**A table of elastic constant C44 and Debye temperature for crystals that contain hafnium**

Below you will find 8 crystals that contain hafnium, together with their elastic constant C44 and Debye temperature. These numbers were calculated using UPET 0.3.1 and PET-OMat-S. The mean atomic mass is included for comparison. It follows from the formula rather than from the calculations.

| crystal | mean atomic mass (u) | C44 (GPa) | elastic Debye temperature (K) |
|---|---|---|---|
| HfTiCoSi2 (I-4m2) | 68.3 | 48.1 | 349.83 |
| Hf5Ti3C4 (P3m1) | 90.3 | 45.7 | 357.86 |
| HfGeO4 (I-4m2) | 52.5 | 46.6 | 415.44 |
| Zr3Hf3N8 (R-3m) | 65.8 | 64.5 | 420.28 |
| Hf3Sn3N8 (R-3m) | 71.7 | 70.2 | 421.76 |
| HfWCN (R3m) | 97.1 | 180.0 | 483.08 |
| YHfN2 (P4/mmm) | 73.9 | 137.4 | 545.70 |
| ZrHfCN (P4/mmm) | 73.9 | 148.5 | 582.22 |

- In most cases, a crystal whose elastic constant C44 is higher also has a higher Debye temperature.
- Not every pair follows this. The Debye temperature of HfTiCoSi2 (349.83 K) is lower than that of Hf5Ti3C4 (357.86 K), even though HfTiCoSi2 has a higher elastic constant C44, 48.1 GPa against 45.7 GPa.
- The mean Debye temperature is 490.61 K for the 5 crystals that contain nitrogen, and 374.38 K for those that do not.
- Of the crystals in the table, ZrHfCN has the highest Debye temperature, at 582.22 K, and HfTiCoSi2 has the lowest, at 349.83 K.